Table entries give the distance to the site's neighbours, change in volume per atom and gap between filled and empty levels for 15 point defects in crystals that contain barium. These values come from HSE06 calculations carried out in the unnamed code.

```json
[
  {"crystal": "BaMgF4", "crystal structure": "Cmc2_1", "defect": "12.5% Cl", "mean distance to neighbours (Å)": 2.4595, "change in volume (%)": 14.0, "gap between filled and empty levels (eV)": 7.4},
  {"crystal": "Ba3SiO5", "crystal structure": "I4/mcm", "defect": "Se-doped, cell of 36 atoms", "mean distance to neighbours (Å)": 2.2355, "change in volume (%)": 6.1, "gap between filled and empty levels (eV)": 5.0},
  {"crystal": "Ba2SnO4", "crystal structure": "I4/mmm", "defect": "Se-doped, cell of 35 atoms", "mean distance to neighbours (Å)": 2.4984, "change in volume (%)": 5.8, "gap between filled and empty levels (eV)": 3.6},
  {"crystal": "Ba2LaTaO6", "crystal structure": "R-3", "defect": "Se-doped, cell of 30 atoms", "mean distance to neighbours (Å)": 2.7022, "change in volume (%)": 4.7, "gap between filled and empty levels (eV)": 3.7},
  {"crystal": "BaCu2O2", "crystal structure": "I4_1/amd", "defect": "P-doped, cell of 30 atoms", "mean distance to neighbours (Å)": 2.1166, "change in volume (%)": 4.4, "gap between filled and empty levels (eV)": 0.9},
  {"crystal": "BaSnO3", "crystal structure": "cubic perovskite", "defect": "4.17% S", "mean distance to neighbours (Å)": 2.3110, "change in volume (%)": 3.3, "gap between filled and empty levels (eV)": 1.8},
  {"crystal": "BaNiO3", "crystal structure": "P6_3mc", "defect": "Pt-doped, cell of 30 atoms", "mean distance to neighbours (Å)": 2.0043, "change in volume (%)": 2.9, "gap between filled and empty levels (eV)": 3.0},
  {"crystal": "Ba3SrTa2O9", "crystal structure": "P6_3/m", "defect": "S-doped, cell of 30 atoms", "mean distance to neighbours (Å)": 2.6641, "change in volume (%)": 1.7, "gap between filled and empty levels (eV)": 4.3},
  {"crystal": "BaSi2", "crystal structure": "Pnma", "defect": "Na-doped, cell of 24 atoms", "mean distance to neighbours (Å)": 2.9771, "change in volume (%)": 1.0, "gap between filled and empty levels (eV)": 0.4},
  {"crystal": "BaNi2As2O8", "crystal structure": "R-3", "defect": "Ir-doped, cell of 52 atoms", "mean distance to neighbours (Å)": 1.8413, "change in volume (%)": 0.8, "gap between filled and empty levels (eV)": 2.5},
  {"crystal": "BaYAgTe3", "crystal structure": "Cmcm", "defect": "Sb-doped, cell of 36 atoms", "mean distance to neighbours (Å)": 2.9849, "change in volume (%)": -0.3, "gap between filled and empty levels (eV)": 0.0},
  {"crystal": "BaAgSeF", "crystal structure": "P4/nmm", "defect": "Sr-doped, cell of 32 atoms", "mean distance to neighbours (Å)": 2.4812, "change in volume (%)": -1.2, "gap between filled and empty levels (eV)": 2.2},
  {"crystal": "BaLaAlS4", "crystal structure": "P2_1/m", "defect": "Sc-doped, cell of 28 atoms", "mean distance to neighbours (Å)": 2.6866, "change in volume (%)": -1.5, "gap between filled and empty levels (eV)": 2.7},
  {"crystal": "Ba3SnO", "crystal structure": "Pm-3m", "defect": "P-doped, cell of 35 atoms", "mean distance to neighbours (Å)": 3.8165, "change in volume (%)": -1.8, "gap between filled and empty levels (eV)": 0.0},
  {"crystal": "BaBiO3", "crystal structure": "C2/m", "defect": "12.5% As", "mean distance to neighbours (Å)": 1.8865, "change in volume (%)": -2.5, "gap between filled and empty levels (eV)": 1.0}
]
```

In general, the gap between filled and empty levels rises with the change in volume per atom, though not in every case. P-doped BaCu2O2 and Sc-doped BaLaAlS4 run against this tendency. P-doped BaCu2O2 has the larger change in volume per atom (4.4 % against -1.5 %), yet its gap between filled and empty levels is smaller (0.9 eV against 2.7 eV). The change in volume per atom ranges from -2.5 % for BaBiO3 with 12.5% As to 14.0 % for BaMgF4 with 12.5% Cl.